Calculated mean nearest-neighbour distance, formation energy and density of crystals that contain antimony

Calculations with PET-MAD-S 1.6 in UPET 0.3.1 were carried out for 11 crystals that contain antimony, and the resulting mean nearest-neighbour distance, formation energy and density are collected below. The mean atomic mass is not a result of the calculations but follows from the formula.

```
crystal     structure  mean nearest-neighbour distance (Å)  formation energy (eV/atom)  density (g/cm³)  mean atomic mass (u)
AlGa5SbP5          Cm                               2.3793                      -0.463            4.181                    54
Al4Sb3P            Cm                               2.5320                      -0.330            3.874                    63
ZnSiSbAs          R3m                               2.4200                      -0.137            4.879                    73
GeBiSbS4        I-4m2                               2.7389                      -0.202            5.272                    76
Ga2SbAs          P3m1                               2.5108                      -0.298            5.397                    84
GaInSbP          Pmm2                               2.5250                      -0.256            5.162                    84
GaSb           P4/mmm                               2.8547                       0.065            6.615                    96
AlIn2Sb2As       Imm2                               2.6168                      -0.290            5.208                    96
Ga6InSb7          R3m                               2.6662                      -0.227            5.519                    99
GaInSb2          R-3m                               2.9153                       0.019            6.893                   107
La3Pt3Sb4       I-43d                               2.8774                      -1.232            9.825                   149
```

On the whole, the mean atomic mass is higher where the density is higher, although the tendency is not strict. An exception is seen for Ga2SbAs and AlIn2Sb2As: Ga2SbAs has the higher density of the two (5.397 g/cm³ against 5.208 g/cm³), yet its mean atomic mass is lower (84 u against 96 u). The volume per atom is 30.6 Å³ for AlIn2Sb2As and 25.9 Å³ for Ga2SbAs. This difference is why AlIn2Sb2As is less dense although its atoms are heavier: density is mean atomic mass divided by volume per atom.